# Maximum atomic spin moment, distance to the site's neighbours and change in volume per atom of point defects in crystals that contain oxygen

Below are the maximum atomic spin moment, distance to the site's neighbours and change in volume per atom for 15 point defects in crystals that contain oxygen, calculated with PBEsol as implemented in VASP.

```
crystal    crystal structure                                                            defect  max. spin moment of an atom (μB)  mean distance to neighbours (Å)  change in volume (%)
SrSnO3                   R-3                                        Al-doped, cell of 30 atoms                               0.1                            1.970                  -2.3
ZrO2                P4_2/nmc                                        Bi-doped, cell of 24 atoms                               0.2                            2.204                   3.1
TaVO5                   Pnma                                        Zr-doped, cell of 28 atoms                               0.2                            2.070                   2.4
ScTaO4                  Cmmm  P-doped, −3% biaxial strain in the (100) plane, cell of 24 atoms                               0.3                            2.184                  -1.1
SrHfO3                  Pnma                                                           4.17% P                               0.3                            2.443                   3.5
SiO2                  C222_1                                                          4.17% As                               0.4                            2.333                   3.4
SrO                rock salt                                        Si-doped, cell of 32 atoms                               0.5                            2.827                   5.2
HfSnO4                  Cmmm                    25% N, −0.8% biaxial strain in the (010) plane                               0.5                            2.088                   0.4
TiGeO4                  Cmmm                                                           12.5% N                               0.6                            1.976                   2.1
MgZnO2                    Cm                                                          12.5% Ni                               1.5                            1.968                  -0.3
LiIO3                   P6_3                                        Co-doped, cell of 30 atoms                               1.8                            2.066                   0.2
VOF                     R-3m                                        Pb-doped, cell of 24 atoms                               1.9                            2.475                  17.2
BaSrCr2O6              Fm-3m                                         W-doped, cell of 40 atoms                               1.9                            1.921                   2.5
Mn3WO6                   R-3                                        Ta-doped, cell of 40 atoms                               4.3                            1.995                  -0.8
SmO                rock salt                                                            25% La                               5.5                            2.493                   2.6
```

There is a general tendency for the change in volume per atom to be larger where the distance to the site's neighbours is larger, with some exceptions. This does not hold for P-doped ScTaO4 and W-doped BaSrCr2O6: the distance to the site's neighbours of P-doped ScTaO4 is larger (2.184 Å compared with 1.921 Å), but its change in volume per atom is smaller, -1.1 % against 2.5 %. The distance to the site's neighbours is largest for Si-doped SrO, at 2.827 Å, and smallest for W-doped BaSrCr2O6, at 1.921 Å. SrHfO3 with 4.17% P and Pb-doped VOF are close in distance to the site's neighbours (2.443 Å compared with 2.475 Å) while their change in volume per atom values, 3.5 % and 17.2 %, are well apart.